Given below are maximum atomic spin moments of 11 crystals that contain tin, as calculated with PBE using FLEUR. The crystal structures had been relaxed with a different method, PBEsol, before these calculations. Mean atomic masses are taken from the formulas, not from the calculations.

```
crystal,structure,max. spin moment of an atom (μB),mean atomic mass (u)
CoNi2Sn2S2,C2/m,0.6,68
Co3CuAg2Sn2,Pmm2,1.2,87
CuSnO3,R-3,0.0,46
Mn3SnC,Pm-3m,1.0,59
Cr4Sn2CN,P-3m1,0.8,59
LaCeCu2Sn2,P-3m1,0.6,107
GaFe6Sn,P4/mmm,2.4,65
Fe2SnPbO6,Fm-3m,2.7,53
V3Mn3Sn2,P-6m2,1.5,69
Mn3Sn,P6_3/mmc,1.6,71
Ca3Ce3Sn2,Pmmm,1.1,97
```

Fe2SnPbO6 has the largest maximum atomic spin moment in the table, at 2.7 μB. CuSnO3 has the smallest, at 0.0 μB. The mean atomic mass and the maximum atomic spin moment appear unrelated here. The mean maximum atomic spin moment is 0.6 μB for the 3 crystals that contain copper and 1.5 μB for all others.